The values in the table below are the volumes per atom of 14 crystals of two elements, calculated with PBE using VASP 6.6.1. I included the mean atomic mass, though it comes from the formula alone and not from the calculations.

| crystal | volume per atom (Å³) | mean atomic mass (u) |
|---|---|---|
| Hf4B3 (P1) | 14.45 | 106.63 |
| TiOs (CsCl type) | 14.80 | 119.05 |
| MgS (Pbca) | 21.23 | 28.18 |
| Bi2H3 (P6/mmm) | 20.03 | 84.20 |
| TiTe2 (P4_2/nmc) | 27.57 | 101.02 |
| Ir3Ru2 (P-3m1) | 14.29 | 155.76 |
| LiCl (P6_3mc) | 20.76 | 21.20 |
| Mg2Ge3 (I4_132) | 28.76 | 53.30 |
| Ca2H5 (P2/m) | 19.82 | 12.17 |
| Hf3H4 (I4/mmm) | 10.95 | 77.07 |
| TiSi (CsCl type) | 15.07 | 37.98 |
| W3Ge (ReO3 type) | 25.06 | 156.04 |
| InAs (rock salt) | 23.79 | 94.87 |
| HfTe4 (Pm-3m) | 35.78 | 137.78 |

Of all the crystals in the table, HfTe4 has the largest volume per atom, at 35.78 Å³, while Hf3H4 has the smallest, at 10.95 Å³. The mean atomic mass and the volume per atom do not seem to be connected in any obvious way here. A similar mean atomic mass does not guarantee a similar volume per atom: Ir3Ru2 and W3Ge have mean atomic masses of 155.76 u and 156.04 u but volumes per atom of 14.29 Å³ and 25.06 Å³.